# Calculated band gaps of crystals that contain zinc

The table below gives the band gaps of 13 crystals that contain zinc, calculated with r2SCAN in VASP 6.6.1. The structures used had previously been relaxed with LDA. The mean atomic mass is not a calculated result but follows from the formula.

```
crystal,structure,band gap (eV),mean atomic mass (u)
Mg2ZnO3,P-3m1,4.11,27.0
MgZnO2,Fd-3m,3.69,30.4
Ta2Zn4O9,P-3c1,3.52,51.2
Li3Zn2SbO6,C2/m,3.43,30.8
MgZnO2,P4/mmm,2.47,30.4
TiZnMoO6,Cm,2.34,33.9
ZnCd2SeS2,Cm,1.60,72.2
Zn3HgSe4,P-43m,1.25,89.1
ZnHgS2,R3m,0.91,82.5
ZnPtSn2,P-3m1,0.00,124.5
ZnNi,WC type,0.00,62.0
TiZn6W,P4/mmm,0.00,78.0
ZnCu2SnO4,P-3m1,0.00,46.9
```

Crystals with a higher mean atomic mass tend to have a smaller band gap. Compare Zn3HgSe4 with ZnNi: the mean atomic mass is 89.1 u for Zn3HgSe4 and 62.0 u for ZnNi, so higher for Zn3HgSe4, whereas the band gap of Zn3HgSe4, 1.25 eV, is larger than that of ZnNi, 0.00 eV. ZnCd2SeS2 and ZnCu2SnO4 likewise break the trend. The mean atomic mass of ZnCd2SeS2 is higher, at 72.2 u compared with 46.9 u, whereas its band gap is larger: 1.60 eV against 0.00 eV for ZnCu2SnO4. The 7 crystals that contain oxygen have a mean band gap of 2.79 eV, against 0.63 eV for the rest.